The table below gives the elastic constant C44 and Debye temperature of 13 crystals that contain platinum, all calculated with PET-OMat-S in UPET.

| crystal | structure | C44 (GPa) | elastic Debye temperature (K) |
|---|---|---|---|
| GdYPt2Sn2 | R3m | 22 | 155.74 |
| K2PtCl6 | Fm-3m | 8 | 167.73 |
| Ag2PtIr | P4/mmm | 46 | 216.82 |
| Ag4Pt3Ir | P-6m2 | 29 | 254.08 |
| MnNi3Pt4 | P4mm | 96 | 308.97 |
| CoNiPt2 | I-4m2 | 100 | 313.04 |
| Co2Pd5Pt | P4/mmm | 94 | 320.39 |
| AlNiPt | I4mm | 101 | 327.11 |
| AlCu3Pt | R3m | 49 | 332.37 |
| Ti3Pt3Si2Ge | P-62m | 82 | 332.68 |
| HfPtRuSi2 | I-4m2 | 68 | 363.15 |
| Fe2Ni2Pt | I4mm | 112 | 394.96 |
| Fe4Ni3Pt | P4/mmm | 120 | 421.55 |

If you compare two crystals, the one with the higher elastic constant C44 usually has the higher Debye temperature as well. Take MnNi3Pt4 and AlCu3Pt, which do not fit: the elastic constant C44 of MnNi3Pt4 is higher (96 GPa, against 49 GPa for AlCu3Pt), whilst its Debye temperature is lower (308.97 K, against 332.37 K).

Averaged over the 5 crystals that contain nickel, the elastic constant C44 is 106 GPa. For the others it is 50 GPa. Of all the crystals here, Fe4Ni3Pt has the highest elastic constant C44 (120 GPa) and K2PtCl6 the lowest (8 GPa).